Below, 10 crystals that contain tungsten are listed together with their formation energy, density and volume per atom, which were obtained from PW91 calculations in SIESTA 5.4.2.

| crystal | structure | formation energy (eV/atom) | density (g/cm³) | volume per atom (Å³) |
|---|---|---|---|---|
| TiW4 | C2/m | -0.075 | 16.09 | 16.16 |
| Ta3WO8 | Pmmm | -2.588 | 10.04 | 11.78 |
| HfWN | P3m1 | -0.810 | 15.04 | 13.85 |
| ReW | CsCl type | 0.090 | 19.59 | 15.68 |
| ReW6Mo | P2/m | 0.025 | 17.95 | 16.01 |
| WSi | CsCl type | 0.179 | 12.21 | 14.41 |
| W3Mo | P-1 | -0.004 | 16.67 | 16.12 |
| RbW3 | Fm-3m | 1.981 | 14.16 | 18.67 |
| V3WO8 | Pmmm | -2.488 | 6.16 | 10.43 |
| Nb3WO8 | Pmmm | -2.553 | 6.91 | 11.82 |

A tendency is seen for the formation energy to rise with the volume per atom: a larger volume per atom mostly goes with a higher formation energy. An exception is found in TiW4 and WSi: the volume per atom of TiW4 is larger (16.16 Å³ against 14.41 Å³), yet its formation energy is lower (-0.075 eV/atom against 0.179 eV/atom). W3Mo and ReW also depart from the tendency. Although a larger volume per atom is obtained for W3Mo (16.12 Å³, compared with 15.68 Å³ for ReW), its formation energy of -0.004 eV/atom is lower than the 0.090 eV/atom found for ReW. The mean formation energy is -2.543 eV/atom for the 3 crystals that contain oxygen and 0.198 eV/atom for all others.